# Computed band gap and effective electron mass for a set of crystals that contain zinc

For 10 crystals that contain zinc we collect here the band gap and effective electron mass, obtained from calculations with r2SCAN in the unnamed plane-wave code.

| crystal | structure | band gap (eV) | electron mass (mₑ) |
|---|---|---|---|
| ZnSnSbP | Cc | 0.53 | 0.048 |
| ZnSiSb2 | I-42d | 0.83 | 0.162 |
| ZnCd2O3 | Cmc2_1 | 0.35 | 0.083 |
| Zn2Si2SbAs3 | C2 | 1.03 | 0.133 |
| ZnO | P6_3mc | 1.15 | 0.181 |
| Zn2Sn2SbP3 | C2 | 0.66 | 0.072 |
| ZnS | P6_3mc | 2.74 | 0.195 |
| ZnO | rock salt | 1.57 | 0.215 |
| Ba3ZnP2O | P4/mmm | 0.80 | 0.494 |
| Zn3HgS4 | P3m1 | 1.27 | 0.164 |

In this set, no crystal exceeds ZnS in band gap (2.74 eV), and none falls below ZnCd2O3 (0.35 eV). As a rule, crystals with a larger effective electron mass also tend to have a larger band gap, though the tendency is not strict. One exception is Ba3ZnP2O: its effective electron mass of 0.494 mₑ is larger than that of Zn3HgS4 (0.164 mₑ), but its band gap, 0.80 eV, is smaller than the 1.27 eV of Zn3HgS4. Averaged over the 3 crystals that contain phosphorus, the band gap is 0.66 eV, compared with 1.28 eV for the remaining ones.